The table below collects the calculated distance to the site's neighbours, change in volume per atom, substitution energy and density of states near the Fermi level of 11 point defects in crystals that contain carbon, obtained with PBE in the unnamed code.

| crystal | crystal structure | defect | mean distance to neighbours (Å) | change in volume (%) | substitution energy (eV) | DOS within 0.4 eV of the Fermi level (states/eV per atom) |
|---|---|---|---|---|---|---|
| ZrHf3C4 | Pmmm | Na-doped, cell of 32 atoms | 2.44 | 0.5 | 6.859 | 0.26 |
| Zr4HfC2N3 | Cm | O-doped, cell of 30 atoms | 2.39 | -0.3 | -2.988 | 0.27 |
| NbMo3C2N2 | P3m1 | S-doped, +1.2% biaxial strain in the (0001) plane, cell of 32 atoms | 2.35 | 1.3 | 1.453 | 0.31 |
| Cu3HgC | R-3m | Au-doped, cell of 35 atoms | 2.79 | -0.8 | -0.504 | 0.31 |
| Zr2NbMoC4 | C2/m | B-doped, cell of 32 atoms | 2.31 | 0.5 | 0.187 | 0.36 |
| TaMoCN | P3m1 | Ti-doped, cell of 32 atoms | 2.24 | -0.6 | -0.423 | 0.36 |
| Ti3Al2W3C4 | P-3m1 | Nb-doped, cell of 48 atoms | 2.14 | 0.3 | 0.875 | 0.36 |
| Ti3Ta3Si2C4 | P3m1 | Hf-doped, cell of 48 atoms | 2.27 | 0.5 | -0.284 | 0.36 |
| TaNbC | P2/m | Sn-doped, cell of 24 atoms | 2.51 | 1.1 | 3.174 | 0.38 |
| Nb4PC2S | P-6m2 | O-doped, +2.4% biaxial strain in the (0001) plane, cell of 32 atoms | 2.44 | 0.4 | -0.978 | 0.44 |
| Zr3CN | R3c | F-doped, cell of 30 atoms | 2.41 | 0.4 | -2.307 | 0.57 |

Between O-doped Zr4HfC2N3 and Na-doped ZrHf3C4 lies the full spread in substitution energy, from -2.988 eV to 6.859 eV. Crystals with a higher substitution energy mostly have a larger change in volume per atom as well. One exception is Ti-doped TaMoCN: its substitution energy is higher than that of F-doped Zr3CN (-0.423 eV against -2.307 eV), yet its change in volume per atom, -0.6 %, is smaller than that of F-doped Zr3CN, 0.4 %. On average, the substitution energy is -1.066 eV for the 4 crystals that contain nitrogen, against 1.333 eV for the rest.